Using SIESTA 5.4.2 with BLYP, we calculated the formation energy, maximum atomic spin moment and volume per atom of 8 crystals that contain cobalt, and the results are collected in the table. The mean atomic mass needs no calculation beyond the formula itself.

```
crystal	structure	mean atomic mass (u)	formation energy (eV/atom)	max. spin moment of an atom (μB)	volume per atom (Å³)
CoRu	CsCl type	80.0	0.32	1.477	13.169
CoRu	NiAs type	80.0	0.18	1.327	13.059
CoCu	NiAs type	61.2	0.14	1.573	11.847
Co3Pd	C2/m	70.8	0.08	1.774	12.807
CoRu3	Pmm2	90.5	0.07	0.741	13.696
CoNi	NiAs type	58.8	0.00	1.672	11.242
MnCoNiPt	Pmmm	91.9	-0.17	3.363	13.380
SrCoO2	P4/mmm	44.6	-2.04	1.803	13.892
```

CoRu (CsCl type) has the highest formation energy in the table, at 0.32 eV/atom, and SrCoO2 the lowest, at -2.04 eV/atom. As a rule, though not always, the entries with a higher formation energy show a smaller maximum atomic spin moment. For CoRu (CsCl type) (formation energy 0.32 eV/atom, maximum atomic spin moment 1.477 μB) and CoRu3 (formation energy 0.07 eV/atom, maximum atomic spin moment 0.741 μB), the tendency fails: the higher formation energy belongs to CoRu (CsCl type), yet its maximum atomic spin moment is larger.